### Properties of crystals of space group R-3m: elastic constant C13, formation energy, elastic constant C44 and elastic constant C12

In the following table, 19 crystals of space group R-3m are compared by their elastic constant C13, formation energy, elastic constant C44 and elastic constant C12, as calculated with SevenNet-l3i5 in SevenNet 0.13.0.

```
crystal,C13 (GPa),formation energy (eV/atom),C44 (GPa),C12 (GPa)
KInSe2,18,-0.868,14.70,30
Mg2InN,21,-0.437,9.88,57
InCuSe2,49,-0.271,8.73,63
Lu4Zn2CuIr,67,-0.517,22.88,64
InAgO2,78,-1.059,11.29,71
ZnPbS2,49,-0.468,15.99,80
Al4Co,69,-0.141,21.39,86
CoNiGe4,97,-0.203,18.06,99
Hf3Ge3N8,108,-0.748,91.69,107
ZnCd4O5,103,-1.051,42.81,116
CoPtSi4,135,-0.494,28.67,123
Ni6HgSn,95,0.043,20.33,127
Ti4Cr2AlSn,139,-0.214,19.68,134
Ni3Cu3Sn2,95,-0.084,9.86,149
Hf2Ti2CN3,168,-1.567,161.42,161
HfGeO4,199,-2.198,167.60,185
Ta4VC5,235,-0.588,202.67,206
Co3Ru4,118,0.108,67.52,254
ZrMoN2,225,-0.888,91.27,271
```

Of the crystals listed, ZrMoN2 has the highest elastic constant C12, at 271 GPa, and KInSe2 has the lowest, at 30 GPa. As a rule, though with some exceptions, the elastic constant C13 is higher for crystals whose elastic constant C12 is higher. The tendency does not hold for Ni3Cu3Sn2 and Hf3Ge3N8: Ni3Cu3Sn2 has the higher elastic constant C12 of the two, 149 GPa against 107 GPa, but its elastic constant C13, 95 GPa, is lower than that of Hf3Ge3N8, 108 GPa. A further exception is Co3Ru4, whose elastic constant C12 of 254 GPa is higher than the 161 GPa of Hf2Ti2CN3, yet whose elastic constant C13 of 118 GPa is lower than that of Hf2Ti2CN3 (168 GPa). For the 4 crystals that contain indium, the mean elastic constant C12 comes to 55 GPa, whereas the other crystals average 144 GPa. Whether every one of these crystals can actually be made is not settled by such calculations. Some are known only on paper.